# Overview of density and mean nearest-neighbour distance in crystals that contain phosphorus

We ran GFN1-xTB calculations in tblite for 12 crystals that contain phosphorus, and the table shows the resulting density and mean nearest-neighbour distance. No calculation was needed for the mean atomic mass, because it is set by the formula of each crystal.

| crystal | density (g/cm³) | mean nearest-neighbour distance (Å) | mean atomic mass (u) |
|---|---|---|---|
| Al6Ga2P7N (Cm) | 2.698 | 2.29 | 33.3 |
| Al3GaP4 (Amm2) | 2.630 | 2.41 | 34.3 |
| Al5Ga2InAs2P6 (P1) | 3.380 | 2.41 | 45.3 |
| Al3GaIn2P6 (P31m) | 3.399 | 2.43 | 47.2 |
| AlGa3AsP3 (Amm2) | 3.741 | 2.41 | 50.5 |
| AlIn2P3 (Cm) | 3.936 | 2.46 | 58.3 |
| Al2GaInSbAsP2 (Cm) | 4.492 | 2.44 | 62.1 |
| InP (rock salt) | 6.030 | 2.72 | 72.9 |
| In5AsP4 (I-4m2) | 4.775 | 2.59 | 77.3 |
| In4AsP3 (I2_12_12_1) | 4.833 | 2.59 | 78.4 |
| In2AsP (Pm) | 5.112 | 2.59 | 83.9 |
| In4BiAsP2 (R3m) | 5.532 | 2.65 | 100.6 |

Looking at density and mean nearest-neighbour distance side by side, most crystals with a higher density also show a larger mean nearest-neighbour distance. An example that goes the other way: the density of Al6Ga2P7N (2.698 g/cm³) is higher than that of Al3GaP4 (2.630 g/cm³), and still Al6Ga2P7N has a smaller mean nearest-neighbour distance, 2.29 Å compared with 2.41 Å. At the upper end of the mean nearest-neighbour distance range is InP, with 2.72 Å. At the lower end is Al6Ga2P7N, with 2.29 Å.